**Maximum gap near the Fermi level and maximum atomic spin moment of point defects in crystals that contain nitrogen**

All values in this table were calculated with r2SCAN+D3(BJ), using VASP 6.6.1. It covers the maximum gap near the Fermi level and maximum atomic spin moment of 7 point defects in crystals that contain nitrogen. Before these calculations, all structures were relaxed with PBE.

| crystal | crystal structure | defect | max. gap near the Fermi level (eV) | max. spin moment of an atom (μB) |
|---|---|---|---|---|
| Si3Ge3N8 | C2 | Ga-doped, cell of 28 atoms | 2.761 | 0.1 |
| Al2GaN3 | Cm | H interstitial, cell of 25 atoms | 2.585 | 0.2 |
| Al5GaN6 | Cm | H interstitial, cell of 37 atoms | 2.703 | 0.3 |
| Si3N4 | P6_3/m | N interstitial, cell of 29 atoms | 2.131 | 0.3 |
| Si5GeN8 | Pm | 12.5% O | 1.535 | 0.3 |
| MgZnSi2N4 | Pc | Si vacancy (site 2 of 2), cell of 31 atoms | 2.178 | 0.6 |
| SiGe5N8 | Pm | Ge vacancy (site 4 of 5), cell of 41 atoms | 1.400 | 0.7 |

The maximum gap near the Fermi level was largest for Ga-doped Si3Ge3N8 (2.761 eV) and smallest for the Ge vacancy in SiGe5N8 (1.400 eV). In most cases, the crystals with the larger maximum gap near the Fermi level showed the smaller maximum atomic spin moment.

The trend did not hold for the Si vacancy in MgZnSi2N4 compared with Si5GeN8 with 12.5% O. Although the Si vacancy in MgZnSi2N4 had the larger maximum gap near the Fermi level (2.178 eV versus 1.535 eV), its maximum atomic spin moment (0.6 μB) was larger than that of Si5GeN8 with 12.5% O (0.3 μB). Of the entries, 3 contain germanium. Their mean maximum gap near the Fermi level was 1.899 eV, against 2.399 eV for the others.